For 8 point defects in crystals that contain germanium, the density of states near the Fermi level, maximum shift of a host atom and outward shift of the neighbours were calculated with PBE, using VASP 6.6.1, and are collected in the table below.

| crystal | crystal structure | defect | DOS within 0.4 eV of the Fermi level (states/eV per atom) | max. shift of a host atom (Å) | mean outward shift of neighbours (Å) |
|---|---|---|---|---|---|
| SiGe4Sn3 | P3m1 | Ge vacancy (site 2 of 4), cell of 31 atoms | 0.234 | 0.279 | -0.3 |
| Si5GeC2 | Pmm2 | Si vacancy (site 5 of 5), cell of 31 atoms | 0.177 | 0.345 | 0.3 |
| Si4GeC3 | P-43m | Si vacancy, cell of 31 atoms | 0.134 | 1.733 | -0.4 |
| Si2Ge3C | P3m1 | C vacancy, cell of 23 atoms | 0.188 | 1.337 | -0.2 |
| SiGeSn2 | P3m1 | Ge-on-Si antisite, cell of 36 atoms | 0.262 | 0.064 | 0.1 |
| Si8GeC3 | Cm | Ge-on-C antisite (site 1 of 3), cell of 36 atoms | 0.105 | 0.642 | 0.4 |
| Si2GeC | P3m1 | Ge vacancy (site 1 of 2), cell of 31 atoms | 0.151 | 1.803 | -0.6 |
| W2MoSi4Ge2 | Cm | W vacancy (next to 5 Ge and 5 Si), cell of 26 atoms | 0.189 | 0.129 | -0.1 |

No crystal in the table has a density of states near the Fermi level above that of the Ge-on-Si antisite in SiGeSn2, which is 0.262 states/eV per atom, and none has one below that of the Ge-on-C antisite in Si8GeC3, which is 0.105 states/eV per atom. On the whole, the density of states near the Fermi level and the maximum shift of a host atom move in opposite directions: where the density of states near the Fermi level is higher, the maximum shift of a host atom is mostly smaller. The trend does not hold for the Ge vacancy in Si2GeC and the Ge-on-C antisite in Si8GeC3. Although the Ge vacancy in Si2GeC has the higher density of states near the Fermi level, 0.151 states/eV per atom compared with 0.105 states/eV per atom, its maximum shift of a host atom of 1.803 Å is larger than that of the Ge-on-C antisite in Si8GeC3, 0.642 Å. Although the C vacancy in Si2Ge3C and the W vacancy in W2MoSi4Ge2 are nearly equal in density of states near the Fermi level, 0.188 states/eV per atom against 0.189 states/eV per atom, they differ clearly in maximum shift of a host atom, 1.337 Å against 0.129 Å.